# Results for crystals of space group C2/m that contain iron: shear modulus and volume per atom

The following table summarises shear modulus and volume per atom for 13 crystals of space group C2/m that contain iron. The values were computed in SevenNet 0.13.0 at the SevenNet-0 level.

| crystal | shear modulus (GPa) | volume per atom (Å³) |
|---|---|---|
| KSrFe4As4 | 25.9 | 19.125 |
| LaZrFe4Si4 | 55.9 | 14.872 |
| LaHfFe4Si4 | 57.4 | 14.748 |
| LaTiFe4Si4 | 47.1 | 14.450 |
| LaTaFe4Si4 | 52.0 | 14.367 |
| LuFeAg2O4 | 32.2 | 14.352 |
| ScFeAu2O4 | 32.2 | 13.611 |
| AlGaFe2F10 | 36.3 | 12.811 |
| Fe2CoNi3Pd2 | 51.3 | 12.146 |
| MnFe6 | 55.8 | 11.185 |
| MnFe2CoNi8 | 57.1 | 11.121 |
| FeCo3 | 53.5 | 11.065 |
| Na2VFeO4 | 35.5 | 11.025 |

No clear relation between the volume per atom and the shear modulus is found in this table. Among the 3 crystals that contain oxygen, the shear modulus averages 33.3 GPa, against 49.2 GPa among the others. The series LaTiFe4Si4 47.1 GPa, LaZrFe4Si4 55.9 GPa, LaHfFe4Si4 57.4 GPa, in which one element is exchanged down its group, shows the shear modulus rising at each step.